For 8 crystals of space group P6/mmm, the lattice parameter a and Fermi velocity were calculated with r2SCAN+rVV10, using the unnamed plane-wave code. The results are collected in the table that follows.

\begin{tabular}{lrr}
\hline
crystal & a (Å) & mean Fermi velocity (×10⁵ m/s) \\
\hline
ThAu2 & 4.7630 & 5.415 \\
MgB2 & 3.0644 & 8.750 \\
ThZn2 & 4.5095 & 3.592 \\
ThCo2 & 3.9482 & 1.490 \\
ThNi2 & 4.0610 & 3.027 \\
ThCu2 & 4.3466 & 4.373 \\
Ti & 4.5549 & 2.265 \\
ThAl2 & 4.3962 & 4.452 \\
\hline
\end{tabular}

The spread in Fermi velocity is bounded by ThCo2, at 1.490 ×10⁵ m/s, and MgB2, at 8.750 ×10⁵ m/s. Knowing the Fermi velocity of one of these crystals says little about its lattice parameter a.